# Calculated longitudinal speed of sound, shear modulus and elastic constant C33 of crystals that contain molybdenum

Calculations with PET-OMat-S in UPET gave the longitudinal speed of sound, shear modulus and elastic constant C33 of the 10 crystals that contain molybdenum in this table.

\begin{tabular}{lrrrr}
\hline
crystal & structure & longitudinal speed of sound (km/s) & shear modulus (GPa) & C33 (GPa) \\
\hline
CrMoN2 & P-3m1 & 8.1 & 183.59 & 653.3 \\
W3Mo5N8 & P-3m1 & 7.4 & 205.47 & 725.4 \\
Cr4W3MoN8 & P-3m1 & 7.1 & 191.89 & 680.0 \\
Ta2WMo3C3N3 & P31m & 6.7 & 162.69 & 570.9 \\
WMoN2 & P4/mmm & 6.2 & 84.87 & 595.1 \\
CoMoGe & P-62m & 5.9 & 87.09 & 290.9 \\
Ti2NiMo & P4/mmm & 5.5 & 39.88 & 265.2 \\
Ta2VMo3 & P4/mmm & 4.9 & 51.32 & 337.5 \\
AgMo3 & P4/mmm & 4.8 & 54.77 & 199.7 \\
ZrMoTe8 & P422 & 2.8 & 19.04 & 60.1 \\
\hline
\end{tabular}

Where the elastic constant C33 is higher, the longitudinal speed of sound tends to be higher as well. The tendency does not hold for W3Mo5N8 against CrMoN2. With an elastic constant C33 of 725.4 GPa against 653.3 GPa, W3Mo5N8 still has a longitudinal speed of sound of 7.4 km/s, which is lower than the 8.1 km/s of CrMoN2. At 8.1 km/s, the longitudinal speed of sound of CrMoN2 is the highest. At 2.8 km/s, that of ZrMoTe8 is the lowest.